The table lists volume per atom, band gap and density for 6 crystals of space group P-1. All values were calculated with LDA in GPAW.

| crystal | volume per atom (Å³) | band gap (eV) | density (g/cm³) |
|---|---|---|---|
| Si5Pb | 22.136 | 0.00 | 4.346 |
| BeGaAgS3 | 18.834 | 1.84 | 4.155 |
| GaSiGe2 | 17.090 | 0.00 | 5.904 |
| AgSnF6 | 13.279 | 0.00 | 5.323 |
| Sc2TaNbO8 | 11.137 | 3.83 | 6.110 |
| HfSiGeSnO8 | 10.210 | 2.29 | 7.127 |

Sort the rows by density, and the volume per atom mostly falls. Exceptions exist. Take Si5Pb: its density, 4.346 g/cm³, is higher than that of BeGaAgS3, 4.155 g/cm³. Yet its volume per atom, 22.136 Å³, is larger than that of BeGaAgS3, 18.834 Å³. Si5Pb has more room per atom than BeGaAgS3 and is still denser. The heavier atoms of Si5Pb account for this: a mean mass of 57.9 u against 47.1 u. Si5Pb has the largest volume per atom in the table, 22.136 Å³. HfSiGeSnO8 has the smallest volume per atom, 10.210 Å³.